The table lists the distance to the site's neighbours, change in volume per atom and substitution energy of 9 point defects in crystals that contain platinum, calculated with MACE-MPA-0 in MACE.

| crystal | crystal structure | defect | mean distance to neighbours (Å) | change in volume (%) | substitution energy (eV) |
|---|---|---|---|---|---|
| Cu3Pt | Cu3Au type | Fe-doped, cell of 32 atoms | 2.5961 | -0.709 | 1.3 |
| ScPtSb | half-Heusler | Fe-doped, cell of 24 atoms | 2.6398 | -1.470 | 2.5 |
| Fe6PdPt | P4/mmm | Cr-doped, cell of 32 atoms | 2.6407 | 0.085 | 0.1 |
| MnPt3 | Cu3Au type | Cr-doped, cell of 32 atoms | 2.7661 | -0.112 | 0.6 |
| VPt3 | Cu3Au type | W-doped, cell of 32 atoms | 2.7781 | 0.532 | 1.1 |
| Pt | fcc | Cd-doped, cell of 27 atoms | 2.8160 | 0.377 | -0.8 |
| LiMg2Pt | R-3m | In-doped, +2% biaxial strain in the (111) plane, cell of 32 atoms | 2.8922 | 0.563 | 0.5 |
| PtTe | NiAs type | Li-doped, cell of 32 atoms | 2.8967 | -0.103 | -1.1 |
| Al3Pt2 | P-3m1 | In-doped, cell of 30 atoms | 2.8968 | 1.448 | 1.2 |

In-doped Al3Pt2 and Fe-doped Cu3Pt mark the two ends of the distance to the site's neighbours range, at 2.8968 Å and 2.5961 Å respectively. Change in volume per atom and distance to the site's neighbours are positively correlated in this set: crystals whose change in volume per atom is larger mostly have a larger distance to the site's neighbours. W-doped VPt3 and Li-doped PtTe run counter to this tendency. With 0.532 %, W-doped VPt3 has a larger change in volume per atom than Li-doped PtTe with -0.103 %, but a smaller distance to the site's neighbours: 2.7781 Å compared with 2.8967 Å. Defect energies are for neutral defects, with atoms exchanged with the pure elements.